# The calculated band gaps of a set of crystals that contain scandium

Using PBE in Elk 10.4.9, we calculated the band gaps of 11 crystals that contain scandium, and the results are collected in the table below. Before any of these values were calculated, the structures were relaxed using PBEsol. Unlike the other columns, the mean atomic mass was not calculated but simply read off the chemical formula.

| crystal | band gap (eV) | mean atomic mass (u) |
|---|---|---|
| ScBiTeO2 (I4mm) | 0.686 | 83 |
| ScAl2 (cubic Laves) | 0.000 | 33 |
| Sc3C2Cl (P-3m1) | 0.434 | 32 |
| Sc2Al3Ni (P-3m1) | 0.000 | 38 |
| ScAl2InN4 (P2/m) | 1.886 | 34 |
| Sc2AlN3 (Immm) | 0.487 | 26 |
| ScGaN2 (P-3m1) | 0.557 | 36 |
| ScGaO3 (cubic perovskite) | 0.000 | 33 |
| KScTi2O6 (P4/mmm) | 1.859 | 28 |
| Sc3In (Cu3Au type) | 0.000 | 62 |
| Sc3InN4 (C2/m) | 0.998 | 38 |

The band gap and the mean atomic mass show no clear relation to each other here.

It is typical for band gaps from PBE to fall short of measured values.